# Table of band gaps for crystals that contain tin

For 12 crystals that contain tin I computed the band gaps using HSE06@PBE as implemented in GPAW 26.7.0. The values are collected below. I used structures relaxed with rVV10 as input for these calculations. The mean atomic mass is not a result of the calculations. It follows directly from the formula.

\begin{tabular}{lrr}
\hline
crystal & band gap (eV) & mean atomic mass (u) \\
\hline
SrSnBr4 (P4/nmm) & 3.3 & 88 \\
Sn4NClF4 (Cm) & 2.6 & 60 \\
BaSnO2 (Cmc2\_1) & 2.0 & 72 \\
MgSn3O4 (P4mm) & 1.9 & 56 \\
Ge4Sn2Pb2SeS7 (Cm) & 1.5 & 78 \\
Ge3SnSe2S2 (Pm) & 1.5 & 70 \\
Sn2SeS (Amm2) & 0.9 & 87 \\
SnPbSeS (Pmn2\_1) & 0.8 & 109 \\
GeSnBi4Te8 (P-1) & 0.8 & 146 \\
Ge3Sn3Te3SeS2 (Cm) & 0.8 & 92 \\
SnPbTeSe (R3m) & 0.5 & 133 \\
SnPbSeS (Pm) & 0.2 & 109 \\
\hline
\end{tabular}

Crystals with a larger band gap mostly have a lower mean atomic mass, though not without exceptions. An exception I find is SrSnBr4, whose band gap (3.3 eV) is larger than that of Ge3SnSe2S2 (1.5 eV) while its mean atomic mass (88 u) is higher than that of Ge3SnSe2S2 (70 u). SrSnBr4 has the largest band gap in the table, 3.3 eV, and SnPbSeS (Pm) the smallest, 0.2 eV. The 7 crystals that contain selenium have a mean band gap of 0.9 eV, the others one of 2.1 eV.